### Band gap and ionisation energy across sheets that contain tellurium

The table below lists the band gap and ionisation energy of 9 sheets that contain tellurium, calculated with r2SCAN+rVV10 in VASP. Each crystal structure had first been relaxed with PBE+D3(BJ), and these calculations build on that.

```
crystal	form	band gap (eV)	ionisation energy (eV)
BiSb3Te5Se	2 layers	0.496	4.861
MnBiSbTe4	2 layers	0.546	4.525
Sc2Te3	2 layers	0.585	5.502
MnBi2Te4	parallel, Te over Bi	0.715	4.809
Bi2Te2S	2 layers	0.772	5.284
BiSb3Te6	single layer	1.004	5.187
MoTe2	turned 180°, Te over a hollow	1.135	5.001
Bi2Te3	single layer	1.357	5.602
GaTe	single layer	1.811	5.581
```

Looking at the ionisation energy, MnBiSbTe4 is at the low end of the table with 4.525 eV and Bi2Te3 at the high end with 5.602 eV. The ionisation energy mostly rises along with the band gap. It does not hold for MoTe2 and Sc2Te3. Here the crystal with the larger band gap, MoTe2 (1.135 eV against 0.585 eV), is also the one whose ionisation energy is lower (5.001 eV against 5.502 eV).